## Computed maximum atomic spin moment, defect formation energy, outward shift of the neighbours and maximum shift of a host atom for nickel vacancies

Here are the calculated maximum atomic spin moment, defect formation energy, outward shift of the neighbours and maximum shift of a host atom of 7 nickel vacancies. Method: PBE, run in VASP 6.6.1.

<table>
<tr><th>crystal</th><th>crystal structure</th><th>defect</th><th>max. spin moment of an atom (μB)</th><th>defect formation energy (eV)</th><th>mean outward shift of neighbours (Å)</th><th>max. shift of a host atom (Å)</th></tr>
<tr><td>Ni23B6</td><td>Fm-3m</td><td>Ni vacancy (next to 4 Ni), cell of 28 atoms</td><td>0.458</td><td>0.712</td><td>−0.13</td><td>0.13</td></tr>
<tr><td>Ni3Pd2</td><td>I4/mmm</td><td>Ni vacancy (next to 4 Ni and 8 Pd), cell of 24 atoms</td><td>0.795</td><td>1.027</td><td>−0.01</td><td>0.04</td></tr>
<tr><td>MgNiO2</td><td>R-3m</td><td>Ni vacancy, cell of 27 atoms</td><td>1.309</td><td>1.411</td><td>0.14</td><td>0.16</td></tr>
<tr><td>CoNiCu4</td><td>R-3m</td><td>Ni vacancy, cell of 23 atoms</td><td>1.668</td><td>0.059</td><td>−0.12</td><td>0.15</td></tr>
<tr><td>FeNi</td><td>R-3m</td><td>Ni vacancy, cell of 31 atoms</td><td>2.592</td><td>1.904</td><td>−0.02</td><td>0.04</td></tr>
<tr><td>Fe2Co2NiPt</td><td>P4mm</td><td>Ni vacancy, cell of 23 atoms</td><td>2.872</td><td>0.995</td><td>−0.04</td><td>0.08</td></tr>
<tr><td>Fe2Ni3Pt3</td><td>P-4m2</td><td>Ni vacancy (next to 4 Fe, 4 Ni and 4 Pt), cell of 31 atoms</td><td>3.103</td><td>1.574</td><td>−0.02</td><td>0.04</td></tr>
</table>

The defect formation energy and the outward shift of the neighbours mostly go together: a higher defect formation energy usually means a larger outward shift of the neighbours. Not all crystals follow this. The Ni vacancy in FeNi has a higher defect formation energy than the Ni vacancy in MgNiO2, 1.904 eV against 1.411 eV. Its outward shift of the neighbours, −0.02 Å, is still smaller than the 0.14 Å of the Ni vacancy in MgNiO2. The Ni vacancy in MgNiO2 has the largest outward shift of the neighbours, at 0.14 Å. The Ni vacancy in Ni23B6 has the smallest outward shift of the neighbours, at −0.13 Å. Defect energies are for neutral defects, with atoms exchanged with the pure elements.